In this experiment 19 crystals that contain nitrogen were calculated with SevenNet-0 in SevenNet 0.13.0, and their transverse speed of sound, longitudinal speed of sound and mean nearest-neighbour distance are set out below.

| crystal | transverse speed of sound (km/s) | longitudinal speed of sound (km/s) | mean nearest-neighbour distance (Å) |
|---|---|---|---|
| ZrHf3N4 (Pm-3m) | 2.847 | 5.815 | 2.28 |
| HfV3CN3 (P4mm) | 2.070 | 6.000 | 2.02 |
| AlGaInN3 (P3m1) | 3.700 | 6.918 | 1.97 |
| TaNb4N5 (R-3m) | 2.141 | 5.565 | 2.18 |
| Ca2MgAsN (P4/mmm) | 3.487 | 6.168 | 2.45 |
| ScAl3N4 (Pm-3m) | 6.416 | 11.351 | 2.10 |
| NbN (NiAs type) | 4.183 | 7.803 | 2.22 |
| Hf2Ti3NbN6 (Cm) | 3.393 | 6.834 | 2.15 |
| Y3InPN3 (P4/mmm) | 3.422 | 5.988 | 2.50 |
| AlGaPN (P3m1) | 2.964 | 6.013 | 2.07 |
| Ta2WN3 (Amm2) | 2.936 | 5.794 | 2.21 |
| RbTaN2 (R-3m) | 2.728 | 5.190 | 2.34 |
| NdCN2F (Cmcm) | 2.567 | 4.923 | 1.71 |
| YSc3InN5 (R3m) | 4.021 | 7.344 | 2.30 |
| NbN (WC type) | 4.364 | 8.057 | 2.25 |
| ZrTiCrN3 (Imm2) | 3.892 | 7.916 | 2.09 |
| Zr3Hf2N5 (I4/mmm) | 3.194 | 6.455 | 2.26 |
| NaAuC2N2 (R-3) | 1.430 | 2.895 | 1.54 |
| HfTiN2 (Cm) | 3.354 | 6.641 | 2.17 |

ScAl3N4 shows the highest transverse speed of sound in the table (6.416 km/s), NaAuC2N2 the lowest (1.430 km/s). On the whole, the longitudinal speed of sound is higher where the transverse speed of sound is higher. A departure from this is found for Y3InPN3 and Zr3Hf2N5. Although the transverse speed of sound of Y3InPN3 is higher (3.422 km/s versus 3.194 km/s), its longitudinal speed of sound is lower (5.988 km/s versus 6.455 km/s). A mean transverse speed of sound of 2.022 km/s is found for the 3 crystals that contain carbon, and of 3.565 km/s for the rest.